The maximum shift of a host atom, density of states near the Fermi level and outward shift of the neighbours of point defects in crystals that contain vanadium

For 9 point defects in crystals that contain vanadium, the table gives the maximum shift of a host atom, density of states near the Fermi level and outward shift of the neighbours. These are calculated values, obtained with PBEsol in the unnamed plane-wave code.

| crystal | crystal structure | defect | max. shift of a host atom (Å) | DOS within 0.4 eV of the Fermi level (states/eV per atom) | mean outward shift of neighbours (Å) |
|---|---|---|---|---|---|
| NbVO4 | P2_1 | O vacancy (site 3 of 4), cell of 35 atoms | 0.34 | 0.5 | 0.2 |
| ZrVC2 | P4/mmm | C vacancy (next to 2 V and 4 Zr), +1.5% biaxial strain in the (001) plane, cell of 31 atoms | 0.18 | 0.4 | 0.1 |
| Nb2VSi6 | C222 | Nb vacancy, cell of 35 atoms | 0.18 | 0.4 | -0.1 |
| VW4Si7Ge3 | Cm | Si vacancy (site 4 of 7), cell of 29 atoms | 0.14 | 0.4 | 0.0 |
| VNiPt | Pmmm | V vacancy (next to 2 Ni, 8 Pt and 2 V), cell of 35 atoms | 0.12 | 0.9 | 0.0 |
| TiVRuC | P-3m1 | C vacancy (next to 6 V), cell of 31 atoms | 0.07 | 0.8 | 0.1 |
| TiV3Al2C2 | P3m1 | Al-on-V antisite (site 1 of 3), cell of 32 atoms | 0.05 | 0.5 | 0.0 |
| V5Mo | P-3m1 | V-on-Mo antisite, cell of 36 atoms | 0.04 | 1.4 | 0.0 |
| V4W3 | I4/mmm | V-on-W antisite (8-fold site), cell of 35 atoms | 0.02 | 1.0 | 0.0 |

Crystals with a higher density of states near the Fermi level mostly have a smaller maximum shift of a host atom, though the trend is not strict. The trend does not hold for the O vacancy in NbVO4 and the Si vacancy in VW4Si7Ge3. With 0.5 states/eV per atom against 0.4 states/eV per atom, the O vacancy in NbVO4 has the higher density of states near the Fermi level, and still its maximum shift of a host atom, at 0.34 Å, is larger than that of the Si vacancy in VW4Si7Ge3, at 0.14 Å.